## Table of formation energies for crystals that contain nitrogen

This table contains calculated formation energies for 10 crystals that contain nitrogen. Method: PBEsol. Code: GPAW 26.7.0. Unlike the other columns, the mean atomic mass requires no calculation beyond the formula.

| crystal | structure | mean atomic mass (u) | formation energy (eV/atom) |
|---|---|---|---|
| Zr5WN6 | C2/m | 60 | -1.6438 |
| Hf2Ti2CN | P2 | 80 | -0.9915 |
| Zr2Ta2VN5 | P-6m2 | 67 | -1.3453 |
| ScTi3N4 | Pm-3m | 31 | -1.9272 |
| Ti2Ta4N3 | C2/m | 96 | -1.2165 |
| MgZn2Al2Si3N8 | Pm | 25 | -0.9863 |
| Nb2CN | P3m1 | 53 | -0.4102 |
| HfTaN2 | P6_3/mmc | 97 | -1.4986 |
| Y6ScAlN8 | C2/m | 45 | -1.7184 |
| HfTiNbN3 | P3m1 | 60 | -1.6586 |

Nb2CN has the highest formation energy in the table, -0.4102 eV/atom. The lowest is that of ScTi3N4, -1.9272 eV/atom. No trend linking formation energy to mean atomic mass is evident in the data. Hf2Ti2CN (formation energy -0.9915 eV/atom) and MgZn2Al2Si3N8 (formation energy -0.9863 eV/atom) are nearly equal in formation energy but not in mean atomic mass, which is 80 u for Hf2Ti2CN and 25 u for MgZn2Al2Si3N8.